Listed here are 6 crystals of space group Fmm2 that contain tungsten with their density, lattice parameter a and lattice parameter b. The values were calculated with EAM, using LAMMPS.

| crystal | density (g/cm³) | a (Å) | b (Å) |
|---|---|---|---|
| TaWMo | 15.554 | 3.196 | 4.52 |
| Ag3W4 | 14.920 | 3.140 | 4.56 |
| Ta2W2Mo | 16.534 | 3.201 | 4.54 |
| TaW2Mo2 | 15.255 | 3.178 | 4.50 |
| TaW3Mo | 17.013 | 3.181 | 4.50 |
| W4Mo3 | 15.354 | 3.162 | 4.47 |

On the whole, the density is higher where the lattice parameter a is larger. The tendency does not hold for TaWMo and TaW3Mo. With a lattice parameter a of 3.196 Å, TaWMo exceeds TaW3Mo (3.181 Å), while its density of 15.554 g/cm³ is lower than the 17.013 g/cm³ of TaW3Mo. The lattice parameter a is largest for Ta2W2Mo and smallest for Ag3W4, the two values being 3.201 Å and 3.140 Å.